Crystals of three elements: calculated band gap and effective hole mass

For 7 crystals of three elements, the band gap and effective hole mass were calculated with PBE+D3(BJ), using Quantum ESPRESSO, and are summarised in the table. All calculations were performed on structures relaxed with PBE.

| crystal | structure | band gap (eV) | hole mass (mₑ) |
|---|---|---|---|
| Al2BN3 | Immm | 2.304 | 0.59 |
| Al5P4N | Imm2 | 0.610 | 0.44 |
| ZnSiN2 | Pna2_1 | 3.216 | 1.20 |
| SiSn3C4 | P-43m | 1.644 | 0.51 |
| Al2AsP | R3m | 1.409 | 0.27 |
| GaAlP2 | P3m1 | 1.577 | 0.31 |
| GaBP2 | R3m | 0.491 | 0.26 |

The largest effective hole mass in the table is found for ZnSiN2 (1.20 mₑ), the smallest for GaBP2 (0.26 mₑ). On the whole, the effective hole mass is larger where the band gap is larger, although the tendency is not strict. One departure from this is found for Al2AsP compared with Al5P4N. The band gap is larger for Al2AsP (1.409 eV against 0.610 eV), but the effective hole mass is smaller (0.27 mₑ against 0.44 mₑ).